Set: 11 point defects in crystals that contain phosphorus. Quantities: defect formation energy and gap between filled and empty levels. Source: LDA calculations in CP2K.

```
crystal      crystal structure                                                   defect  defect formation energy (eV)  gap between filled and empty levels (eV)
Al4As3P                    R3m         P-on-As antisite (site 1 of 3), cell of 32 atoms                         -0.25                                      1.35
Ga2AsP                   P-4m2                       P-on-As antisite, cell of 32 atoms                         -0.20                                      1.05
Al3In3As5P                P3m1        As-on-In antisite (site 3 of 3), cell of 36 atoms                          1.47                                      0.64
AlP                   wurtzite                       P-on-Al antisite, cell of 36 atoms                          1.59                                      0.49
AsP                          –  As-on-P antisite (site 3 of 3), sheet, cell of 36 atoms                         -0.28                                      0.41
GaIn4AsP4                  R3m         As-on-P antisite (site 1 of 4), cell of 30 atoms                          0.09                                      0.05
GaP                zinc blende                              P vacancy, cell of 31 atoms                          2.81                                      0.00
CuP2                    P2_1/c                         H interstitial, cell of 25 atoms                          1.04                                      0.00
Al12Sb2AsP9                 Cm         P-on-Al antisite (site 8 of 8), cell of 24 atoms                          2.92                                      0.00
GaAlP2                   P-4m2                             Ga vacancy, cell of 31 atoms                          4.51                                      0.00
Al2AsP                     R3m                        As interstitial, cell of 53 atoms                          3.26                                      0.00
```

In most cases, where the defect formation energy is higher, the gap between filled and empty levels is smaller. Not all pairs follow the trend. The P-on-As antisite in Ga2AsP has a higher defect formation energy than the As-on-P antisite in AsP (-0.20 eV vs. -0.28 eV). Its gap between filled and empty levels is larger, though: 1.05 eV vs. 0.41 eV. The same break in the trend appears for the As-on-In antisite in Al3In3As5P and the As-on-P antisite in GaIn4AsP4. The defect formation energy of the As-on-In antisite in Al3In3As5P (1.47 eV) is higher than that of the As-on-P antisite in GaIn4AsP4 (0.09 eV). Even so, the gap between filled and empty levels of the As-on-In antisite in Al3In3As5P (0.64 eV) is larger than that of the As-on-P antisite in GaIn4AsP4 (0.05 eV). Defect energies here are for neutral defects. Atoms are exchanged with the pure elements.